For 6 crystals that contain antimony, density of states near the Fermi level, minimum optical phonon frequency, mean nearest-neighbour distance and maximum zone-centre phonon frequency without LO shift were calculated with PBEsol, using VASP 6.6.1. The results are tabulated below.

| crystal | DOS within 0.2 eV of the Fermi level (states/eV per atom) | min. optical phonon at Γ (cm⁻¹) | mean nearest-neighbour distance (Å) | max. phonon at Γ, no LO shift (cm⁻¹) |
|---|---|---|---|---|
| Al4Sb3N (P-43m) | 0.4 | 58.9 | 2.24 | 481.76 |
| In2BSbAs2 (I-4m2) | 0.2 | 32.0 | 2.45 | 447.37 |
| In4Sb3N (P-43m) | 0.4 | 39.5 | 2.46 | 395.79 |
| Li2MgSb (P6_3/mmc) | 0.4 | −127.3 | 2.76 | 367.89 |
| ZnSiSb2 (R3m) | 0.2 | 41.5 | 2.58 | 362.90 |
| Sn3Sb2 (P-3m1) | 0.5 | 39.0 | 3.12 | 122.69 |

Crystals with a higher maximum zone-centre phonon frequency without LO shift mostly have a smaller mean nearest-neighbour distance. Li2MgSb and ZnSiSb2 go against this tendency. Li2MgSb has the higher maximum zone-centre phonon frequency without LO shift (367.89 cm⁻¹ against 362.90 cm⁻¹), yet its mean nearest-neighbour distance is larger: 2.76 Å against 2.58 Å. Of all entries, Sn3Sb2 shows the largest mean nearest-neighbour distance (3.12 Å) and Al4Sb3N the smallest (2.24 Å). Phonon table: any negative frequency listed is an imaginary one and shows that this form of the structure is not stable.